This section collects density, mean nearest-neighbour distance and bulk modulus for 16 crystals of the CsCl type. The values are results of PBE calculations carried out with VASP. Unlike the other columns, the mean atomic mass is taken from the formula and not from the calculations.

```
crystal  density (g/cm³)  mean nearest-neighbour distance (Å)  mean atomic mass (u)  bulk modulus (GPa)
WMo                 14.5                                2.748                139.90               284.0
LiPt                13.1                                2.555                101.01               110.4
AlPt                12.5                                2.675                111.03               185.8
BePd                 8.5                                2.450                 57.72               175.6
AlRu                 7.8                                2.601                 64.03               204.8
MoSi                 7.3                                2.638                 62.02               212.0
CaHg                 7.3                                3.292                120.33                36.2
MgPd                 6.7                                2.758                 65.36                93.7
LuMg                 6.4                                3.226                 99.64                45.1
TiZn                 6.0                                2.725                 56.62               113.2
ScCd                 5.9                                3.070                 78.68                67.4
CaPd                 5.5                                3.065                 73.25                55.2
KI                   3.4                                3.762                 83.00                12.5
BaSr                 3.2                                4.245                112.48                10.0
MgTi                 3.2                                2.908                 36.09                71.8
RbCl                 3.1                                3.464                 60.46                16.7
```

The bulk modulus and the mean nearest-neighbour distance tend to move in opposite directions: a higher bulk modulus usually comes with a smaller mean nearest-neighbour distance. An exception is found in WMo and LiPt. The bulk modulus is 284.0 GPa for WMo and 110.4 GPa for LiPt, so WMo has the higher bulk modulus, while its mean nearest-neighbour distance, 2.748 Å, is larger than that of LiPt, 2.555 Å.

The comparison of MoSi with BePd also runs against the tendency. Although the bulk modulus of MoSi is higher (212.0 GPa against 175.6 GPa), its mean nearest-neighbour distance of 2.638 Å is larger than the 2.450 Å found for BePd. Each step down the group in the series BePd 175.6 GPa, MgPd 93.7 GPa, CaPd 55.2 GPa brings a lower value of the bulk modulus. The highest bulk modulus in the table belongs to WMo, at 284.0 GPa, and the lowest to BaSr, at 10.0 GPa.